**Calculated band gap, density, mean nearest-neighbour distance and effective electron mass for crystals with the cubic perovskite structure**

Using GPAW 26.7.0 with PW91, we computed the band gap, density, mean nearest-neighbour distance and effective electron mass of 6 crystals with the cubic perovskite structure. The results are listed in the table.

| crystal | band gap (eV) | density (g/cm³) | mean nearest-neighbour distance (Å) | electron mass (mₑ) |
|---|---|---|---|---|
| BaSnO3 | 0.523 | 7.0 | 2.257 | 0.1 |
| CsPbBr3 | 1.717 | 4.5 | 3.248 | 0.2 |
| BaLiF3 | 6.636 | 5.1 | 2.188 | 0.6 |
| CsCdF3 | 3.248 | 5.4 | 2.455 | 0.4 |
| BaZrO3 | 3.163 | 6.1 | 2.284 | 0.5 |
| CsCdBr3 | 0.661 | 4.6 | 3.032 | 0.1 |

When the crystals were compared, those with a higher density mostly had a smaller mean nearest-neighbour distance. An exception to this was BaZrO3: its density (6.1 g/cm³) was higher than that of BaLiF3 (5.1 g/cm³), but its mean nearest-neighbour distance (2.284 Å) was larger than that of BaLiF3 (2.188 Å).